The elastic constant C13 and longitudinal speed of sound of 10 crystals of space group P-3m1 were calculated with PBEsol, using VASP 6.6.1, and are given in the table. Mean atomic mass is not a calculated result. It follows from the formula.

| crystal | C13 (GPa) | longitudinal speed of sound (km/s) | mean atomic mass (u) |
|---|---|---|---|
| Zr2SiN3 | 182.5 | 7.9 | 42.1 |
| LaYAl2O6 | 146.2 | 7.1 | 37.8 |
| ScGaCu2O4 | 108.9 | 6.4 | 38.2 |
| CoCu | 108.6 | 5.7 | 61.2 |
| Si3C | 87.0 | 8.4 | 24.1 |
| Al3Pd2 | 86.9 | 6.2 | 58.8 |
| GaIn2P3 | 71.8 | 4.9 | 65.4 |
| Al3Cu2 | 56.6 | 6.1 | 41.6 |
| NaIrS2 | 40.6 | 4.5 | 69.8 |
| CaCd2Sb2 | 25.9 | 3.4 | 101.7 |

Zr2SiN3 has the highest elastic constant C13 at 182.5 GPa. CaCd2Sb2 has the lowest elastic constant C13 at 25.9 GPa. Crystals with a higher elastic constant C13 mostly have a higher longitudinal speed of sound, with some exceptions.

One exception: the elastic constant C13 of LaYAl2O6 is higher than that of Si3C, 146.2 GPa against 87.0 GPa, yet its longitudinal speed of sound, 7.1 km/s, is lower than 8.4 km/s. Likewise, CoCu has a higher elastic constant C13 than Al3Pd2 (108.6 GPa vs. 86.9 GPa) but a lower longitudinal speed of sound (5.7 km/s vs. 6.2 km/s). Elastic constant C13 is almost the same for Si3C and Al3Pd2, 87.0 GPa and 86.9 GPa, while longitudinal speed of sound differs clearly: 8.4 km/s against 6.2 km/s.